Calculations with PBE+D3(BJ) in SIESTA provide the density, band gap and mean nearest-neighbour distance of 12 crystals that contain arsenic, which are given in the table below. The mean atomic mass follows from the formula and is therefore not a calculated result.

```
crystal             density (g/cm³)  mean atomic mass (u)  band gap (eV)  mean nearest-neighbour distance (Å)
In4Sb2AsP (I-4)                5.37                   101           0.00                               2.6628
In4SbAsP2 (P-42m)              5.13                    90           0.00                               2.6350
GaIn3As4 (P-43m)               5.37                    89           0.00                               2.5650
Ga2InSbAs2 (P3m1)              5.32                    88           0.00                               2.5711
Al2Ga2Sb3As (Fmm2)             4.76                    79           0.41                               2.5570
AlGaIn2As4 (P-42m)             5.00                    78           0.29                               2.5272
CaGa2As2 (R-3m)                4.75                    66           0.00                               2.5881
Al2SbAs (P-4m2)                3.97                    63           0.78                               2.5412
AlGa3As2P2 (Cm)                4.26                    56           1.22                               2.3960
Ga4AsP3 (P-43m)                4.37                    56           1.34                               2.3898
LaAsO4 (I4_1/amd)              5.02                    46           3.55                               1.8563
Al2Ga2AsP3 (Fmm2)              3.56                    45           1.43                               2.3771
```

Averaged over the 5 crystals that contain indium, the band gap is 0.06 eV. For the remaining crystals the mean is 1.25 eV. On the whole, the crystals with the larger mean nearest-neighbour distance are those with the smaller band gap. Compare Al2Ga2Sb3As with AlGaIn2As4. The mean nearest-neighbour distance is larger for Al2Ga2Sb3As (2.5570 Å, against 2.5272 Å), while the band gap of Al2Ga2Sb3As is larger (0.41 eV, against 0.29 eV).

Measured band gaps are usually larger than those calculated with PBE+D3(BJ).